Here we have calculated the Fermi velocities for 9 crystals that contain nickel, using PBEsol as the method and GPAW as the program, and collected the results in a table. For these calculations we started from crystal structures that had been relaxed with PBE. The values of mean atomic mass are not outcomes of the calculations but follow from the formula of each crystal.

| crystal | mean Fermi velocity (×10⁵ m/s) | mean atomic mass (u) |
|---|---|---|
| GaNiCuAu (F-43m) | 7.6 | 97.23 |
| In3Ni (P4/mmm) | 7.2 | 100.79 |
| In2NiSn (Heusler) | 5.7 | 101.76 |
| LuNiC2 (Amm2) | 3.9 | 64.42 |
| CoNiMo2 (Pmmm) | 3.3 | 77.38 |
| FeNi (P4/nmm) | 3.0 | 57.27 |
| FeNi (C2/m) | 3.0 | 57.27 |
| VNi2 (I4/mmm) | 2.3 | 56.11 |
| NiCu (I4_1/amd) | 2.0 | 61.12 |

Reading down the column, we find that the Fermi velocity is highest for GaNiCuAu, at 7.6 ×10⁵ m/s, and lowest for NiCu, at 2.0 ×10⁵ m/s. As a rule of thumb for this table, a higher mean atomic mass mostly comes with a higher Fermi velocity, even if not every pair of crystals follows it. We should not expect the rule to hold for every pair. For In2NiSn and GaNiCuAu, the mean atomic mass values are 101.76 u and 97.23 u, so In2NiSn has the higher one, but the Fermi velocity values are 5.7 ×10⁵ m/s and 7.6 ×10⁵ m/s, and the Fermi velocity of In2NiSn is lower.